## Films that contain oxygen: computed electron affinity and band gap

This table holds 9 films that contain oxygen. Its columns give the electron affinity and band gap. All values came from PBE calculations in VASP 6.6.1.

<table>
<tr><th>crystal</th><th>crystal structure</th><th>film</th><th>electron affinity (eV)</th><th>band gap (eV)</th></tr>
<tr><td>SiCO4(010)</td><td>Cc</td><td>7.8 Å</td><td>2.867</td><td>5.638</td></tr>
<tr><td>ScHO2(010)</td><td>Pnma</td><td>6.5 Å</td><td>2.002</td><td>4.247</td></tr>
<tr><td>HfO2(001)</td><td>rutile</td><td>19.4 Å</td><td>2.041</td><td>3.607</td></tr>
<tr><td>TaGaO4(010)</td><td>Pmc2_1</td><td>5.0 Å</td><td>4.544</td><td>3.326</td></tr>
<tr><td>LaLuO3(001)</td><td>Pnma</td><td>11.6 Å</td><td>1.897</td><td>3.100</td></tr>
<tr><td>CaV2O6(010)</td><td>C2/m</td><td>5.5 Å</td><td>4.692</td><td>2.761</td></tr>
<tr><td>AlInO3(10-10)</td><td>P6_3/mmc</td><td>8.5 Å</td><td>4.439</td><td>1.275</td></tr>
<tr><td>Li2IrReO6(11-20)</td><td>R-3</td><td>5.1 Å</td><td>4.581</td><td>0.388</td></tr>
<tr><td>Li2CrO3(010)</td><td>Cc</td><td>8.4 Å</td><td>4.771</td><td>0.150</td></tr>
</table>

The largest electron affinity belonged to Li2CrO3(010). It came to 4.771 eV. The smallest belonged to LaLuO3(001), at 1.897 eV. A larger electron affinity generally went with a smaller band gap. This was a tendency, not a strict rule. An exception appeared with SiCO4(010). Its electron affinity of 2.867 eV exceeded the 1.897 eV of LaLuO3(001). Its band gap of 5.638 eV was nonetheless larger than that of LaLuO3(001), which was 3.100 eV. CaV2O6(010) and Li2CrO3(010) had nearly the same electron affinity, 4.692 eV and 4.771 eV. Their band gap differed clearly: 2.761 eV against 0.150 eV.